Calculated values of volume per atom and lattice parameter b for crystals of space group Pm that contain platinum

Listed below are 13 crystals of space group Pm that contain platinum. For each, the volume per atom and lattice parameter b were obtained by calculation with PBEsol in Quantum ESPRESSO 7.5.

```
crystal       volume per atom (Å³)  b (Å)
FeCo2PtB4                      8.3   3.13
MnFe5Co2NiPt                  11.5   2.78
MnAl5Co2NiPt                  12.1   2.86
CoNi6PtSi8                    12.1   3.35
Co3PtSi2Ge2                   12.9   3.26
Co2Pt2Si3Ge                   13.3   3.40
Ni2Pt2Si3Ge                   13.7   3.51
NiPt2RuSi4                    13.8   3.33
CoPd2PtSi4                    13.8   3.43
Pt2Ru2Si3Ge                   14.3   3.18
Pd3Pt5Si8                     14.7   3.56
Pt3IrSi2Ge2                   15.2   3.62
PdPt3Si2Ge2                   15.4   3.60
```

The largest volume per atom in the table belongs to PdPt3Si2Ge2, with 15.4 Å³, and the smallest to FeCo2PtB4, with 8.3 Å³. A larger volume per atom goes, as a rule, with a larger lattice parameter b. The tendency does not hold for Pt2Ru2Si3Ge and Co2Pt2Si3Ge. With a volume per atom of 14.3 Å³, Pt2Ru2Si3Ge exceeds Co2Pt2Si3Ge (13.3 Å³), but the lattice parameter b of Pt2Ru2Si3Ge, 3.18 Å, is smaller than that of Co2Pt2Si3Ge, 3.40 Å.